# Formation energy, band gap, lattice parameter b and mean nearest-neighbour distance of crystals of space group I2_12_12_1

This entry covers 7 crystals of space group I2_12_12_1. Their formation energy, band gap, lattice parameter b and mean nearest-neighbour distance were calculated with PBE, using CP2K 2026.2.

| crystal | formation energy (eV/atom) | band gap (eV) | b (Å) | mean nearest-neighbour distance (Å) |
|---|---|---|---|---|
| HfSiGeN4 | -0.856 | 2.6 | 6.8790 | 1.82 |
| ZrHfSiN4 | -1.445 | 1.5 | 7.2579 | 1.84 |
| LaTiNO2 | -2.693 | 1.3 | 5.6646 | 2.09 |
| Al4AsP3 | -0.633 | 1.6 | 5.5671 | 2.40 |
| ZnGeAsP | -0.199 | 0.5 | 5.6636 | 2.41 |
| LaTiSe2N | -1.410 | 0.0 | 6.5113 | 2.42 |
| GaAuAsCl | -0.309 | 0.2 | 6.6664 | 2.44 |

The mean nearest-neighbour distance is largest for GaAuAsCl, with 2.44 Å. It is smallest for HfSiGeN4, with 1.82 Å. Crystals with a larger band gap mostly have a smaller mean nearest-neighbour distance. The tendency has exceptions. Al4AsP3 and ZrHfSiN4 do not fit the tendency. The band gap is 1.6 eV for Al4AsP3 and 1.5 eV for ZrHfSiN4. The mean nearest-neighbour distance is 2.40 Å for Al4AsP3 and 1.84 Å for ZrHfSiN4, so the mean nearest-neighbour distance of Al4AsP3 is larger.

The calculations say nothing about whether these crystals can be made. Some have only been computed.